Crystals of space group Im-3m that contain palladium, calculated density, mean nearest-neighbour distance and formation energy

The density, mean nearest-neighbour distance and formation energy given here for 7 crystals of space group Im-3m that contain palladium come from PET-OMat-S calculations in UPET.

| crystal | density (g/cm³) | mean nearest-neighbour distance (Å) | formation energy (eV/atom) |
|---|---|---|---|
| Zr3Cu4Pd | 8.0 | 2.7718 | -0.113 |
| ZrCu4Pd3 | 9.6 | 2.6514 | -0.149 |
| Pd3Sn7 | 8.2 | 2.8632 | -0.294 |
| In7Pd3 | 8.4 | 2.8253 | -0.378 |
| Ga7Pd3 | 7.5 | 2.6207 | -0.414 |
| Ti4Pd7Ge6 | 8.4 | 2.6241 | -0.524 |
| Al7Pd3 | 5.0 | 2.5717 | -0.547 |

- A higher formation energy tends to go with a larger mean nearest-neighbour distance.
- Zr3Cu4Pd is an exception: its formation energy is higher than that of Pd3Sn7 (-0.113 eV/atom against -0.294 eV/atom), yet its mean nearest-neighbour distance is smaller (2.7718 Å against 2.8632 Å).
- ZrCu4Pd3 is also an exception: its formation energy is higher than that of In7Pd3 (-0.149 eV/atom against -0.378 eV/atom), yet its mean nearest-neighbour distance, 2.6514 Å, is smaller than the 2.8253 Å of In7Pd3.
- In the series Al7Pd3 -0.547 eV/atom, Ga7Pd3 -0.414 eV/atom, In7Pd3 -0.378 eV/atom, one element moves down its group and the formation energy rises at each step.